Longitudinal speed of sound, entropy at 298 K, heat capacity at 300 K and Grüneisen parameter in a set of crystals of space group Pm-3m

The table below lists the longitudinal speed of sound, entropy at 298 K, heat capacity at 300 K and Grüneisen parameter of 13 crystals of space group Pm-3m, all calculated with PBEsol in VASP 6.6.1.

```
crystal   longitudinal speed of sound (km/s)  entropy at 298 K (J/(K·mol of atoms))  isobaric heat capacity at 300 K (J/(K·mol of atoms))  Grüneisen parameter at 300 K
Li8Te3S                                  4.3                                   27.5                                                 22.73                           1.3
HgPb3F8                                  3.7                                   36.1                                                 24.93                           2.7
Y4SbP3                                   5.6                                   31.0                                                 23.56                           1.5
Sc4SN3                                   9.1                                   19.5                                                 20.90                           2.4
CaPb3Se4                                 3.6                                   46.9                                                 25.18                           1.9
Zr3TiC4                                  8.6                                   16.0                                                 18.83                           1.7
Ca3MgS4                                  6.8                                   29.0                                                 23.85                           2.1
Zr3NbC4                                  8.5                                   17.0                                                 19.08                           1.8
La4P3Se                                  5.0                                   34.5                                                 24.13                           1.5
Sn3PbSe4                                 3.8                                   48.4                                                 25.81                           2.6
Sc4SbP3                                  6.4                                   26.9                                                 22.97                           1.6
Ba4Te3Se                                 3.4                                   49.6                                                 25.14                           1.6
Mg3PbSe4                                 4.5                                   39.4                                                 25.12                           2.2
```

No crystal in the table exceeds Sc4SN3 in longitudinal speed of sound, which reaches 9.1 km/s there, and none falls below Ba4Te3Se, at 3.4 km/s. As a rule, though not a strict one, the crystals with a higher entropy at 298 K are those with a lower longitudinal speed of sound. The tendency does not always hold. For Y4SbP3 the entropy at 298 K is 31.0 J/(K·mol of atoms), for Li8Te3S it is 27.5 J/(K·mol of atoms). The longitudinal speed of sound of Y4SbP3 is 5.6 km/s, which is higher than the 4.3 km/s of Li8Te3S. The mean longitudinal speed of sound is 4.1 km/s for the 5 crystals that contain selenium and 6.6 km/s for all the others.